In this example we computed the volume per atom, elastic constant C11 and transverse speed of sound of 17 crystals that contain iron. Every calculation used SevenNet-l3i5 and was run in SevenNet 0.13.0.

```
crystal       structure  volume per atom (Å³)  C11 (GPa)  transverse speed of sound (km/s)
MnFe6Co          P4/mmm                11.441     305.69                              2.73
AlGaFePd           P4mm                13.192     262.05                              2.63
FeNi3        Cu3Au type                11.071     266.04                              3.14
FeSi              P2_13                11.018     250.72                              3.30
MnFePt6           Fm-3m                15.076     326.50                              2.27
VFeSb      half-Heusler                16.154     308.11                              1.96
InFeO3              R3c                11.787     275.64                              3.14
Fe2RuSn           F-43m                14.591     197.30                              1.21
FeNiW6             Pm-3                15.140     435.98                              2.29
TaAlFe2         Heusler                12.876     327.27                              2.67
Fe2Pd3Pt3          P4mm                14.881     303.20                              2.21
FeCo2Si6          P-3m1                12.899     224.15                              2.18
Fe7Pd6Pt         P4/mmm                14.062     218.24                              2.18
FeRhGe            P-62m                14.454     241.99                              2.17
Fe2Ni5Pt         P4/mmm                11.760     279.76                              2.55
Fe7Cu             Fm-3m                11.939     112.16                              2.06
VAlFe2          Heusler                11.621     271.86                              2.83
```

As a rule, a larger volume per atom went along with a lower transverse speed of sound in this table. The rule was a tendency, and it had exceptions. The trend breaks for FeNiW6 and Fe7Cu. Although the volume per atom of FeNiW6 is larger (15.140 Å³, compared with 11.939 Å³ for Fe7Cu), the transverse speed of sound of FeNiW6 is higher (2.29 km/s, compared with 2.06 km/s). We compared InFeO3 and Fe7Cu, which had nearly the same volume per atom: 11.787 Å³ and 11.939 Å³. Their transverse speed of sound came out clearly different, at 3.14 km/s and 2.06 km/s.